Below are 7 films with (100) faces. For each, the table gives surface energy and work function, calculated with PBEsol in GPAW 26.7.0.

| crystal | crystal structure | film | surface energy (J/m²) | work function (eV) |
|---|---|---|---|---|
| Sr2Bi(100) | I4/mmm | 7.5 Å | 0.534 | 2.73 |
| BaMgGe(100) | P4/nmm | 11.6 Å | 0.843 | 2.99 |
| Li2CdAg(100) | F-43m | 11.4 Å | 0.798 | 3.77 |
| ZrGe(100) | NiAs type | 3.8 Å | 1.460 | 4.39 |
| TaAs(100) | I4_1md | 5.1 Å | 2.606 | 4.73 |
| PtGe2(100) | Pnnm | 11.6 Å | 1.707 | 4.80 |
| Co2NiSi6(100) | Immm | 7.5 Å | 1.862 | 5.07 |

Look at work function and surface energy side by side. A larger work function usually comes with a higher surface energy. Take Li2CdAg(100) and BaMgGe(100). Li2CdAg(100) has the larger work function, 3.77 eV against 2.99 eV. But its surface energy is lower, 0.798 J/m² against 0.843 J/m². A similar work function does not mean a similar surface energy. TaAs(100) and PtGe2(100) show this: 4.73 eV and 4.80 eV, but 2.606 J/m² and 1.707 J/m².